# Computed values for crystals that contain tellurium: volume per atom and maximum zone-centre phonon frequency without LO shift

With LDA in Quantum ESPRESSO 7.5, the volume per atom and maximum zone-centre phonon frequency without LO shift were calculated for 10 crystals that contain tellurium. The results are listed in the table. Unlike the other columns, the mean atomic mass is taken from the formula. No calculation is needed for it.

| crystal | structure | volume per atom (Å³) | max. phonon at Γ, no LO shift (cm⁻¹) | mean atomic mass (u) |
|---|---|---|---|---|
| ZnCd2HgTe4 | P-4m2 | 31.64 | 180.93 | 125.15 |
| BeTe | wurtzite | 21.48 | 518.27 | 68.31 |
| Hg4Te3Se | P-43m | 32.16 | 155.66 | 158.02 |
| ZnCd2Te2Se | P3m1 | 29.16 | 192.15 | 104.06 |
| BaCuTeF | P4/nmm | 21.36 | 264.92 | 86.87 |
| ZnTe | zinc blende | 26.97 | 193.52 | 96.49 |
| HgZnTe2 | R3m | 30.25 | 183.07 | 130.29 |
| TeSe | P3_221 | 26.80 | 183.60 | 103.29 |
| Ca2TeS | P-6m2 | 31.94 | 260.90 | 59.95 |
| SrTe | rock salt | 34.74 | 125.57 | 107.61 |

The volume per atom and the maximum zone-centre phonon frequency without LO shift tend to move in opposite directions. A larger volume per atom is mostly found with a lower maximum zone-centre phonon frequency without LO shift. Against this tendency, the maximum zone-centre phonon frequency without LO shift of Ca2TeS (260.90 cm⁻¹) is higher than that of TeSe (183.60 cm⁻¹), although Ca2TeS has a larger volume per atom (31.94 Å³ against 26.80 Å³). BeTe and BaCuTeF have nearly the same volume per atom: 21.48 Å³ and 21.36 Å³. Their maximum zone-centre phonon frequency without LO shift differs clearly, 518.27 cm⁻¹ against 264.92 cm⁻¹.